Here we look at 8 crystals of space group P3m1 that contain carbon. Their density of states near the Fermi level, density and mean nearest-neighbour distance, given in the table, come from calculations with PBEsol carried out in VASP.

| crystal | DOS within 0.2 eV of the Fermi level (states/eV per atom) | density (g/cm³) | mean nearest-neighbour distance (Å) |
|---|---|---|---|
| GeC | 0.191 | 5.669 | 1.8688 |
| Ge3Pb2C3 | 0.346 | 8.198 | 2.0852 |
| TaGaGeC | 0.378 | 8.809 | 2.1660 |
| TaCrCN | 0.476 | 11.210 | 2.0890 |
| TaSi2SnC2 | 0.527 | 7.445 | 2.0575 |
| TiTa2MoC2 | 0.577 | 11.277 | 2.1426 |
| NbC | 0.767 | 6.374 | 1.8461 |
| HfCrC | 0.895 | 10.705 | 2.0772 |

The mean nearest-neighbour distance ranges from 1.8461 Å for NbC up to 2.1660 Å for TaGaGeC. The mean nearest-neighbour distance and the density tend to rise together: where the mean nearest-neighbour distance is larger, the density is usually higher too. A case that runs against it is TaGaGeC, whose mean nearest-neighbour distance of 2.1660 Å exceeds the 2.0890 Å of TaCrCN, while its density of 8.809 g/cm³ is lower than the value for TaCrCN, 11.210 g/cm³. The crystals Ge3Pb2C3 and HfCrC have nearly the same mean nearest-neighbour distance, 2.0852 Å and 2.0772 Å, yet their density differs clearly: 8.198 g/cm³ against 10.705 g/cm³.